## On the formation energy and net spin moment per atom of crystals of space group Cmmm

Here I collect 9 crystals of space group Cmmm together with their formation energy and net spin moment per atom. All values come from my own PBE+U calculations in VASP.

<table>
<tr><th>crystal</th><th>formation energy (eV/atom)</th><th>net moment per atom (μB)</th></tr>
<tr><td>LiNi5F12</td><td>-2.34</td><td>0.500</td></tr>
<tr><td>Gd2Fe3Si6</td><td>-0.37</td><td>1.090</td></tr>
<tr><td>Eu2NiPt2C6</td><td>0.61</td><td>1.247</td></tr>
<tr><td>Ba4TiMn3O12</td><td>-2.68</td><td>0.161</td></tr>
<tr><td>Rb2YV5O15</td><td>-2.45</td><td>0.000</td></tr>
<tr><td>Sr4FeWO8</td><td>-2.77</td><td>0.000</td></tr>
<tr><td>Sr4MnWO8</td><td>-2.83</td><td>0.000</td></tr>
<tr><td>FeRh3O6</td><td>-1.26</td><td>0.355</td></tr>
<tr><td>RbCo2F7</td><td>-2.35</td><td>0.000</td></tr>
</table>

As a rough rule, the higher the formation energy, the larger the net spin moment per atom, with some exceptions. Compare RbCo2F7 and Ba4TiMn3O12. The formation energy is -2.35 eV/atom for RbCo2F7 and -2.68 eV/atom for Ba4TiMn3O12, the net spin moment per atom 0.000 μB and 0.161 μB. Here the crystal with the higher formation energy has the smaller net spin moment per atom, contrary to the trend. I would single out LiNi5F12 and RbCo2F7: close in formation energy (-2.34 eV/atom, -2.35 eV/atom), clearly apart in net spin moment per atom (0.500 μB, 0.000 μB).